Table of mean nearest-neighbour distance and effective electron mass for single layers that contain sulfur

This section collects mean nearest-neighbour distance and effective electron mass for 11 single layers that contain sulfur. All values are my own rev-vdW-DF2 results from CP2K.

| crystal | mean nearest-neighbour distance (Å) | electron mass (mₑ) |
|---|---|---|
| GeSnS4 | 2.2899 | 0.31 |
| GaS | 2.3561 | 0.21 |
| WS2 | 2.4164 | 0.32 |
| MoS2 | 2.4202 | 0.46 |
| W2MoSe3S3 | 2.4551 | 0.45 |
| WSeS | 2.4579 | 0.39 |
| PtSnSe2S2 | 2.4955 | 0.51 |
| Ge2SeS | 2.4971 | 0.30 |
| ZrHf3Se5S3 | 2.6029 | 0.32 |
| ZrHf3Se6S2 | 2.6251 | 0.32 |
| SnSeS | 2.6791 | 0.35 |

Of all entries, PtSnSe2S2 shows the largest effective electron mass (0.51 mₑ) and GaS the smallest (0.21 mₑ). In this set, knowing the mean nearest-neighbour distance of a crystal tells little about its effective electron mass.